For 11 crystals that contain niobium, the volume per atom and formation energy were calculated with PET-MAD-S 1.6 using UPET 0.3.1. The results are given in the table. Values of the mean atomic mass were obtained from the formula, not from the calculations. These results do not show that every listed crystal can be prepared. Some of the structures are hypothetical.

| crystal | volume per atom (Å³) | formation energy (eV/atom) | mean atomic mass (u) |
|---|---|---|---|
| ZrNb2C3 (P-3m1) | 11.80 | -0.8325 | 52 |
| Nb3Al2W3 (Pmm2) | 16.29 | -0.1427 | 111 |
| HfNb2VC4 (R3m) | 10.97 | -0.7642 | 58 |
| Nb5Si3 (P6_3/mcm) | 16.19 | -0.6348 | 69 |
| ZrTa3Nb2Sn2 (Pmm2) | 19.16 | -0.1626 | 132 |
| TiNbS4 (Pmn2_1) | 19.47 | -1.2590 | 45 |
| NbS (rock salt) | 16.12 | -0.6060 | 62 |
| NbWCN (Pmn2_1) | 10.75 | -0.6361 | 76 |
| NbAlN2 (P3m1) | 11.82 | -1.1355 | 37 |
| Nb3C2 (P6_3/mmc) | 13.48 | -0.4665 | 61 |
| Nb2CS (Imm2) | 13.53 | -0.7961 | 57 |

In general, the mean atomic mass is higher where the formation energy is higher. One deviation concerns Nb3C2 and NbWCN: with -0.4665 eV/atom against -0.6361 eV/atom, Nb3C2 has the higher formation energy, yet its mean atomic mass, 61 u, is lower than the 76 u of NbWCN. With -0.1427 eV/atom, the formation energy of Nb3Al2W3 is the highest in the set. With -1.2590 eV/atom, that of TiNbS4 is the lowest.